**Table of maximum gap near the Fermi level, maximum shift of a host atom and maximum atomic spin moment for point defects in crystals that contain nitrogen**

Calculated here with r2SCAN+D3(BJ)-ATM in the unnamed plane-wave code: maximum gap near the Fermi level, maximum shift of a host atom and maximum atomic spin moment of 9 point defects in crystals that contain nitrogen, one row per crystal.

| crystal | crystal structure | defect | max. gap near the Fermi level (eV) | max. shift of a host atom (Å) | max. spin moment of an atom (μB) |
|---|---|---|---|---|---|
| Al3Ga2InN6 | Pm | Al vacancy (site 2 of 3), cell of 23 atoms | 0.66 | 0.288 | 0.6 |
| MgZnSi2N4 | Pc | Si vacancy (site 1 of 2), cell of 31 atoms | 2.43 | 0.312 | 0.6 |
| Hf3N4 | I-43d | N interstitial, cell of 29 atoms | 2.16 | 0.616 | 0.3 |
| MgGa2GeN4 | I-4 | Mg vacancy, cell of 39 atoms | 1.68 | 0.091 | 0.3 |
| AgCNO | Cmcm | N vacancy, cell of 31 atoms | 1.78 | 1.575 | 0.1 |
| AlGaB4N6 | Cm | N vacancy (site 6 of 6), cell of 35 atoms | 1.34 | 0.403 | 0.1 |
| ScAl3N4 | Pm-3m | N vacancy (next to 4 Al and 2 Sc), cell of 31 atoms | 1.51 | 0.193 | 0.1 |
| GaAlN2 | Cm | Ga interstitial, cell of 49 atoms | 1.31 | 0.913 | 0.1 |
| AlN | wurtzite | N vacancy, cell of 35 atoms | 2.98 | 0.053 | 0.0 |

For this set, maximum shift of a host atom shows no obvious dependence on maximum gap near the Fermi level.